Computed change in volume per atom and distance to the site's neighbours for a set of chlorine-doped crystals

Each row of the table corresponds to one of 9 chlorine-doped crystals and gives its change in volume per atom and distance to the site's neighbours. The values were calculated with PET-OMat-S using UPET 0.3.1.

| crystal | crystal structure | defect | change in volume (%) | mean distance to neighbours (Å) |
|---|---|---|---|---|
| AgSbTeSe | P3m1 | Cl-doped, −2% biaxial strain in the (0001) plane, cell of 36 atoms | 0.94 | 3.11 |
| TiNbS4 | Cmmm | Cl-doped, cell of 24 atoms | 1.28 | 2.79 |
| GaCuSe2 | I-42d | Cl-doped, cell of 40 atoms | 1.32 | 2.81 |
| SiN2 | Pa-3 | Cl-doped, cell of 48 atoms | 2.19 | 2.08 |
| Zn2CdS3 | R3 | Cl-doped, cell of 24 atoms | 2.24 | 2.70 |
| Sc2O3 | C2/m | Cl-doped, cell of 30 atoms | 2.57 | 2.52 |
| Ba3TiTa2O9 | P-3m1 | Cl-doped, cell of 45 atoms | 2.88 | 2.44 |
| Hf2TiNbC4 | C2/m | Cl-doped, cell of 32 atoms | 2.94 | 2.51 |
| TiTaC2 | R-3m | Cl-doped, cell of 28 atoms | 3.83 | 2.47 |

Of all entries, Cl-doped AgSbTeSe has the largest distance to the site's neighbours, at 3.11 Å, while Cl-doped SiN2 has the smallest distance to the site's neighbours, at 2.08 Å. Across the table, crystals with a larger distance to the site's neighbours tend to have a smaller change in volume per atom, although the trend is not strict. Set against Cl-doped SiN2, Cl-doped Hf2TiNbC4 breaks the pattern: with 2.51 Å its distance to the site's neighbours is larger than the 2.08 Å of Cl-doped SiN2, but with 2.94 % its change in volume per atom is larger than the 2.19 % of Cl-doped SiN2.